Work function and density of states near the Fermi level across a set of films with (100) faces

Here we look at 9 films with (100) faces. For each one, the table gives the work function and density of states near the Fermi level, calculated with PBEsol using VASP. These calculations did not relax the structures themselves. The structures had already been relaxed with PBE.

| crystal | crystal structure | film | work function (eV) | DOS within 0.2 eV of the Fermi level (states/eV per atom) |
|---|---|---|---|---|
| TiNbP2(100) | Imm2 | 6.6 Å | 4.7 | 0.99 |
| SrNi2Ge2(100) | I4/mmm | 6.3 Å | 3.7 | 0.50 |
| AuRhPb4(100) | I422 | 14.2 Å | 3.8 | 0.55 |
| PdIrGe(100) | P4/nmm | 5.8 Å | 5.0 | 0.81 |
| Li2Mg(100) | Cmcm | 12.2 Å | 3.4 | 0.62 |
| Nb3B2(100) | P4/mbm | 6.2 Å | 3.9 | 0.86 |
| HfPtSi2(100) | Pmn2_1 | 8.2 Å | 4.3 | 0.39 |
| WSi2(100) | I4/mmm | 9.7 Å | 5.0 | 0.51 |
| MnO2(100) | rutile | 6.7 Å | 6.9 | 0.38 |

If we compare the work function with the density of states near the Fermi level, no clear pattern appears. Knowing one of them here does not tell us much about the other. The crystal with the largest work function is MnO2(100) (6.9 eV), and the one with the smallest work function is Li2Mg(100) (3.4 eV).